A table of volumes per atom for crystals that contain selenium

Using rev-vdW-DF2 in Quantum ESPRESSO 7.5, we calculated the volumes per atom of 9 crystals that contain selenium, and the results are listed below. For mean atomic mass, the formula is all that is needed, so this column is not a calculated property.

```
crystal             mean atomic mass (u)  volume per atom (Å³)
BeSe (zinc blende)                 43.99                 17.21
TiMoTeSe3 (P2_1/m)                 84.72                 22.25
MgCuSe2 (P4mm)                     61.45                 22.99
GeSe (Ibam)                        75.80                 24.34
Sc3GeSbSe7 (P3m1)                  73.50                 24.52
Ge4Te2SeS (Cm)                     82.09                 25.24
In3GeSbSe7 (P3m1)                  90.97                 25.42
Ga2TeSe (P-6m2)                    86.50                 27.87
Sn2TeSe (Amm2)                    111.00                 29.51
```

At the top end of the volume per atom range sits Sn2TeSe with 29.51 Å³, and at the bottom end sits BeSe with 17.21 Å³. Crystals with a higher mean atomic mass tend to have a larger volume per atom as well, though there are exceptions. Exceptions exist. Take TiMoTeSe3: its mean atomic mass, 84.72 u, is higher than that of Sc3GeSbSe7, 73.50 u. Yet its volume per atom, 22.25 Å³, is smaller than that of Sc3GeSbSe7, 24.52 Å³. A mean volume per atom of 26.22 Å³ applies to the 4 crystals that contain tellurium, against 22.90 Å³ for all other entries.